**Volume per atom and maximum zone-centre phonon frequency without LO shift for a set of crystals of space group F-43m**

The table below lists the volume per atom and maximum zone-centre phonon frequency without LO shift of 11 crystals of space group F-43m, all calculated with PET-OMAD-S in UPET 0.3.1.

```
crystal   volume per atom (Å³)  max. phonon at Γ, no LO shift (cm⁻¹)
MgZnAgSn                19.110                                181.40
LiIn2Ge                 21.396                                192.64
In5AuSe8                25.932                                222.46
NbVMo2                  15.209                                273.91
HfAlIrRu                15.046                                286.45
LiPdRhBi                16.001                                338.19
Li2AuSn                 16.632                                344.25
TiAl2Ru                 14.261                                355.93
Li2InPd                 15.722                                377.74
Li2GaPd                 13.581                                418.99
Li2AlPd                 13.734                                432.12
```

Of the crystals in the table, In5AuSe8 has the largest volume per atom, at 25.932 Å³, and Li2GaPd has the smallest, at 13.581 Å³. As a rule, crystals with a higher maximum zone-centre phonon frequency without LO shift have a smaller volume per atom, though there are exceptions. Compare Li2AuSn with NbVMo2. Although Li2AuSn has the higher maximum zone-centre phonon frequency without LO shift of the two (344.25 cm⁻¹ and 273.91 cm⁻¹), its volume per atom of 16.632 Å³ is larger than the 15.209 Å³ of NbVMo2.